### Densities of states near the Fermi level computed for crystals of two elements

This table lists the densities of states near the Fermi level of 19 crystals of two elements, calculated with r2SCAN+rVV10 in VASP 6.6.1. Before the present calculations, each structure was relaxed with PBE. The column of mean atomic mass is computed from composition, not from the calculations.

| crystal | structure | DOS within 0.2 eV of the Fermi level (states/eV per atom) | mean atomic mass (u) |
|---|---|---|---|
| PtBi | NiAs type | 0.45 | 202.0 |
| AlPb2 | I4/mmm | 0.56 | 147.1 |
| In2Au | P4/nmm | 0.38 | 142.2 |
| Ag3Sn | Pmmn | 0.28 | 110.6 |
| Ta2Se5 | P2/m | 0.57 | 108.1 |
| In3Ni2 | P-3m1 | 0.33 | 92.4 |
| Ge3Sn | P-4m2 | 0.04 | 84.1 |
| MoGe2 | I4/mmm | 0.18 | 80.4 |
| Zr2Ni | I4/mcm | 0.96 | 80.4 |
| AlMo3 | Immm | 0.72 | 78.7 |
| CuSe2 | Pnnm | 0.49 | 73.8 |
| ZrNi2 | cubic Laves | 0.92 | 69.5 |
| NbCr2 | cubic Laves | 0.97 | 65.6 |
| NiCu4 | C2/m | 0.45 | 62.6 |
| Ge3C | Cm | 0.08 | 57.5 |
| ZrN | WC type | 0.75 | 52.6 |
| RuO2 | rutile | 0.51 | 44.4 |
| AlNi | CsCl type | 0.41 | 42.8 |
| Mg7Mn | Fm-3m | 0.56 | 28.1 |

The mean atomic mass does not follow the density of states near the Fermi level in any evident way within this set. The density of states near the Fermi level ranges from 0.04 states/eV per atom for Ge3Sn to 0.97 states/eV per atom for NbCr2.